# Crystals that contain gallium: band gaps

The values below are calculated, not measured. They give the band gaps of 16 crystals that contain gallium, from G0W0@PBEsol runs in VASP 6.6.1. Before these calculations, all structures had been relaxed with PBE. The mean atomic mass is not a calculated result. It follows from the formula.

| crystal | structure | band gap (eV) | mean atomic mass (u) |
|---|---|---|---|
| AlGa2B3N6 | P3m1 | 4.10 | 23.6 |
| AlGaO3 | Cm | 5.11 | 28.9 |
| AlGaCu2O4 | C2/m | 2.36 | 36.0 |
| Al2GaP3 | Cmc2_1 | 2.39 | 36.1 |
| Sc2GaInO6 | P-3m1 | 3.22 | 37.0 |
| GaAlP2 | P3m1 | 2.25 | 39.7 |
| YScGa4N6 | Cm | 3.56 | 41.4 |
| LaYGa2O6 | P4/mmm | 4.37 | 46.3 |
| GaInO3 | P6_3/mmc | 2.51 | 46.5 |
| GaInO3 | R32 | 2.63 | 46.5 |
| AlGaInP3 | P3m1 | 1.66 | 50.7 |
| GaInN2 | P-4m2 | 0.75 | 53.1 |
| Ga4AsP3 | P-43m | 1.76 | 55.8 |
| AlGaIn2P4 | Cm | 1.77 | 56.3 |
| AlGa2As2P | Imm2 | 1.89 | 57.9 |
| Ga2AsP | Cm | 1.59 | 61.3 |

Of all crystals here, AlGaO3 has the largest band gap. Its value is 5.11 eV. The smallest band gap belongs to GaInN2, with 0.75 eV. The mean atomic mass and the band gap tend to move in opposite ways. A higher mean atomic mass usually comes with a smaller band gap.

AlGaCu2O4 and LaYGa2O6 are a counterexample. With 46.3 u against 36.0 u, LaYGa2O6 has the higher mean atomic mass. But its band gap is larger: 4.37 eV, against 2.36 eV for AlGaCu2O4. Compare GaInO3 (R32) with GaAlP2 as well. Their mean atomic masses are 46.5 u and 39.7 u, so the mean atomic mass of GaInO3 (R32) is higher. Their band gaps are 2.63 eV and 2.25 eV. The band gap of GaInO3 (R32) is thus larger, which again goes against the trend. Split the table in two. The 7 crystals that contain phosphorus have a mean band gap of 1.90 eV. The remaining ones average 3.18 eV.